# Table of densities of states near the Fermi level for crystals of space group P4/mmm

The table holds calculated densities of states near the Fermi level. It covers 8 crystals of space group P4/mmm. The calculations used PBEsol in SIESTA. A relaxation with r2SCAN preceded these calculations. Unlike the other columns, the mean atomic mass follows from the formula.

```json
[
  {"crystal": "TiNb2Mo3", "mean atomic mass (u)": 86.9, "DOS within 0.2 eV of the Fermi level (states/eV per atom)": 1.10},
  {"crystal": "TiTa4Mo5", "mean atomic mass (u)": 125.1, "DOS within 0.2 eV of the Fermi level (states/eV per atom)": 0.90},
  {"crystal": "Ta4WMo5", "mean atomic mass (u)": 138.7, "DOS within 0.2 eV of the Fermi level (states/eV per atom)": 0.54},
  {"crystal": "Ta2Al5Cu", "mean atomic mass (u)": 70.0, "DOS within 0.2 eV of the Fermi level (states/eV per atom)": 0.51},
  {"crystal": "Mg3Ag2P2Te", "mean atomic mass (u)": 59.8, "DOS within 0.2 eV of the Fermi level (states/eV per atom)": 0.40},
  {"crystal": "Mg3Ag2P2Se", "mean atomic mass (u)": 53.7, "DOS within 0.2 eV of the Fermi level (states/eV per atom)": 0.37},
  {"crystal": "Al5Co4Ru", "mean atomic mass (u)": 47.2, "DOS within 0.2 eV of the Fermi level (states/eV per atom)": 0.37},
  {"crystal": "Mg3Ag2P2S", "mean atomic mass (u)": 47.8, "DOS within 0.2 eV of the Fermi level (states/eV per atom)": 0.36}
]
```

As a rule, the mean atomic mass is higher where the density of states near the Fermi level is higher. The rule is not strict. Not every pair fits. For TiNb2Mo3 the density of states near the Fermi level is 1.10 states/eV per atom and the mean atomic mass is 86.9 u. For Ta4WMo5 they are 0.54 states/eV per atom and 138.7 u. The mean atomic mass of TiNb2Mo3 is lower, although its density of states near the Fermi level is higher. Of the crystals listed, 3 contain molybdenum. Mean density of states near the Fermi level: 0.85 states/eV per atom. Mean for the remainder: 0.40 states/eV per atom. Series: Mg3Ag2P2S 0.36 states/eV per atom, Mg3Ag2P2Se 0.37 states/eV per atom, Mg3Ag2P2Te 0.40 states/eV per atom. One element is replaced by the next one down its group. Each time the density of states near the Fermi level grows. TiNb2Mo3 has the highest density of states near the Fermi level in the table, 1.10 states/eV per atom. Mg3Ag2P2S has the lowest density of states near the Fermi level, 0.36 states/eV per atom.

Some of these crystals exist only as calculations. Whether all of them can be made is not shown here.